### Computed values of Poisson's ratio, density, Young's modulus and bulk modulus: crystals of four elements

Calculations with r2SCAN in the unnamed plane-wave code gave the Poisson's ratio, density, Young's modulus and bulk modulus shown here for 7 crystals of four elements.

```
crystal     structure  Poisson's ratio  density (g/cm³)  Young's modulus (GPa)  bulk modulus (GPa)
Sc2AlGaN4          Cm            0.235             4.94                    348                 218
LiCoIrSi         P3m1            0.251            10.73                    325                 218
Ti4Fe8Sn3C      Pm-3m            0.289             8.33                    269                 213
LuYAl2O6         Imm2            0.276             6.86                    280                 209
Sr2AgSbO6        I4/m            0.409             6.19                     69                 126
Sc2AlBP4           Cm            0.369             2.71                     65                  83
RbSeCF3        P2_1/c            0.349             2.98                     10                  11
```

Of all entries, LiCoIrSi has the highest density, 10.73 g/cm³, and Sc2AlBP4 the lowest density, 2.71 g/cm³. The table shows a tendency for the bulk modulus to be higher in crystals whose density is higher. The tendency does not hold in every case. Compare LuYAl2O6 and Sc2AlGaN4: the former has the higher density (6.86 g/cm³ against 4.94 g/cm³), but its bulk modulus is lower (209 GPa against 218 GPa).